## A look at density, volume per atom and formation energy across crystals that contain tin

We calculated density, volume per atom and formation energy for 8 crystals that contain tin with PBE, using SIESTA 5.4.2, and put the results in the table below. The mean atomic mass is fixed by the formula alone and isn't an output of the calculations.

| crystal | structure | mean atomic mass (u) | density (g/cm³) | volume per atom (Å³) | formation energy (eV/atom) |
|---|---|---|---|---|---|
| Ba2Zr3HfSn2O12 | Cm | 57.8 | 6.40 | 14.993 | -3.032 |
| CdSnO2 | P4/mmm | 65.8 | 7.15 | 15.272 | -0.988 |
| CdSnS2 | R-3m | 73.8 | 5.29 | 23.181 | -0.510 |
| Si4GeSn3 | Cm | 67.6 | 4.20 | 26.770 | 0.196 |
| SiSnC | Cm | 52.9 | 5.07 | 17.323 | 0.566 |
| Y4HfTi2SnO14 | C2/m | 44.2 | 5.80 | 12.652 | -3.231 |
| GeSnSe2 | R-3m | 87.3 | 5.62 | 25.810 | -0.367 |
| Sr2TaSnO6 | P4/mmm | 57.1 | 6.58 | 14.417 | -2.556 |

The range of volume per atom runs from 12.652 Å³ for Y4HfTi2SnO14 up to 26.770 Å³ for Si4GeSn3. Roughly speaking, crystals with a larger volume per atom tend to have a higher formation energy too. One exception is GeSnSe2 against SiSnC: GeSnSe2 has the larger volume per atom (25.810 Å³ versus 17.323 Å³), but its formation energy is lower, -0.367 eV/atom versus 0.566 eV/atom.

Calculations like these don't tell us whether all of these crystals can actually be made. Some of them exist only on paper.